### Net spin moments per atom, calculated for crystals that contain vanadium

Calculated with LDA in GPAW, the net spin moments per atom of 18 crystals that contain vanadium are listed here. Structures come from an earlier relaxation with rev-vdW-DF2. Unlike the other columns, mean atomic mass is taken from the formula, not calculated.

| crystal | structure | mean atomic mass (u) | net moment per atom (μB) |
|---|---|---|---|
| VWMo2Te8 | P3m1 | 121 | 0.065 |
| VMo3Te7S | P3m1 | 105 | 0.059 |
| VCoTe4 | P-6m2 | 103 | 0.111 |
| VCrTe4 | P-6m2 | 102 | 0.130 |
| VTe2 | P6_3mc | 102 | 0.000 |
| HfVPtSe6 | P3m1 | 100 | 0.131 |
| ZrVPtSe6 | P3m1 | 90 | 0.131 |
| V2PtSnSe8 | P3m1 | 87 | 0.189 |
| TiVPtSe6 | P3m1 | 85 | 0.122 |
| VMoSnSe6 | P3m1 | 82 | 0.109 |
| ZrVSe4 | P-6m2 | 76 | 0.127 |
| VSnSe3S | P3m1 | 73 | 0.182 |
| HfVS4 | P-3m1 | 60 | 0.162 |
| ZrHfVS6 | P3m1 | 57 | 0.113 |
| Zr2HfVS8 | P3m1 | 56 | 0.084 |
| VSiSnC | P3m1 | 52 | 0.328 |
| VMo3S8 | P-6m2 | 50 | 0.001 |
| VMnS3 | C2/m | 40 | 0.000 |

The net spin moment per atom averages 0.202 μB among the 4 crystals that contain tin and 0.088 μB among the rest. Mean atomic mass and net spin moment per atom show no clear relation in this table.